Density of states near the Fermi level and work function for a set of films with (100) faces

The following table contains the density of states near the Fermi level and work function of 9 films with (100) faces. All values are calculated, using BLYP in SIESTA. The geometries were not relaxed in these calculations but taken from an earlier relaxation with r2SCAN.

```
crystal        crystal structure    film  DOS within 0.2 eV of the Fermi level (states/eV per atom)  work function (eV)
TaPd8(100)                I4/mmm  16.5 Å                                                       0.83                4.31
Sr2Cu3O5(100)               Cmmm   5.8 Å                                                       0.39                3.46
BaSi(100)                   Cmcm   7.4 Å                                                       0.84                1.54
Sr2AlO4(100)              I4/mmm   9.4 Å                                                       0.93                4.43
TiNbO4(100)                I-4m2   3.9 Å                                                       0.46                3.67
Sc2AlSi2(100)             P4/mbm  13.1 Å                                                       0.49                2.84
La4InTe3(100)             I4/mmm  12.8 Å                                                       0.47                2.50
Ta2Ni3(100)               P4/nmm   4.7 Å                                                       1.26                3.45
Ti5MoN6(100)                C2/m  13.4 Å                                                       0.47                2.81
```

The density of states near the Fermi level ranges from 0.39 states/eV per atom for Sr2Cu3O5(100) to 1.26 states/eV per atom for Ta2Ni3(100). The table does not suggest any clear connection between the density of states near the Fermi level and the work function. Although the density of states near the Fermi level is almost identical for TaPd8(100) and BaSi(100), at 0.83 states/eV per atom and 0.84 states/eV per atom, their work function differs markedly: 4.31 eV against 1.54 eV.